This table lists the mean nearest-neighbour distance and density of states near the Fermi level of 10 films with (100) faces that contain nickel, which I calculated with PBEsol in Quantum ESPRESSO.

```
crystal        crystal structure                    film  mean nearest-neighbour distance (Å)  DOS within 0.2 eV of the Fermi level (states/eV per atom)
Ni3Ru(100)                  Pmmn                   4.1 Å                                 2.41                                                       1.77
Ni3PdPt(100)                   –  7 Å, Pt at the surface                                 2.49                                                       1.74
LaNi2As2(100)             P4/nmm                   4.2 Å                                 2.43                                                       0.59
NiSi(100)                   Pnma                   7.7 Å                                 2.26                                                       0.58
AlNi3Si2(100)                  –  8 Å, Al at the surface                                 2.28                                                       0.55
TiNiSi2(100)              Pmn2_1                   7.6 Å                                 2.38                                                       0.46
Al2Ni(100)                  C2/m                  12.6 Å                                 2.49                                                       0.46
NiGe(100)                   Pnma                  10.6 Å                                 2.34                                                       0.45
Al3Ni2Pt(100)               Cmmm                   8.3 Å                                 2.47                                                       0.44
NiAs2(100)                  Pnnm                  11.8 Å                                 2.30                                                       0.33
```

Across this table, the mean nearest-neighbour distance shows no clear dependence on the density of states near the Fermi level.